# Minimum direct gap, electron affinity and ionisation energy of films that contain magnesium

Below are minimum direct gap, electron affinity and ionisation energy of 9 films that contain magnesium. All values come from HSEsol calculations in VASP. The calculations use structures relaxed with PBEsol.

| crystal | crystal structure | film | minimum direct gap (eV) | electron affinity (eV) | ionisation energy (eV) |
|---|---|---|---|---|---|
| Mg4Sb2O(001) | I4/mmm | 21.6 Å | 0.858 | 4.4 | 4.6 |
| Mg3P2(11-20) | P-3m1 | 8.3 Å | 1.571 | 3.2 | 4.8 |
| MgZn2O3(110) | – | 9 Å, Mg at the surface | 2.328 | 3.1 | 5.4 |
| MgSiAs2(110) | I-42d | 8.4 Å | 1.510 | 4.2 | 5.7 |
| MgZnTe2(11-20) | R3m | 8.8 Å | 2.916 | 3.2 | 6.1 |
| MgHgTeSe(11-20) | P3m1 | 8.9 Å | 2.028 | 4.3 | 6.3 |
| MgZn3O4(11-20) | R3m | 8.1 Å | 3.165 | 3.8 | 6.9 |
| MgZn2S3(11-20) | R3m | 7.7 Å | 3.983 | 3.0 | 7.0 |
| MgSiO3(100) | – | 12 Å, O at the surface | 6.485 | 2.7 | 9.1 |

In most cases, the electron affinity decreases as the minimum direct gap increases. One exception is MgZn3O4(11-20) compared with MgZn2O3(110): its minimum direct gap is larger (3.165 eV against 2.328 eV), but its electron affinity is larger (3.8 eV against 3.1 eV).